# Computed minimum direct gaps of crystals of space group I4_1/amd

This table holds calculated values, not measured ones: the minimum direct gaps of 7 crystals of space group I4_1/amd, obtained with TPSS in VASP. The crystal structures used here had already been relaxed with PBEsol. The column for mean atomic mass needs no calculation. It follows from the formula of each crystal.

```
crystal  mean atomic mass (u)  minimum direct gap (eV)
MgCrO4                     23                    2.010
TiO2                       27                    2.537
TaBiO4                     76                    3.472
MgMoO4                     31                    3.799
MgWO4                      45                    4.507
HfO2                       70                    4.852
SiO2                       20                    7.041
```

The minimum direct gap and the mean atomic mass do not appear to be related in any clear way here. The series MgCrO4 2.010 eV, MgMoO4 3.799 eV, MgWO4 4.507 eV differs in a single element, taken from successive rows of one group, and the minimum direct gap grows from each member to the next.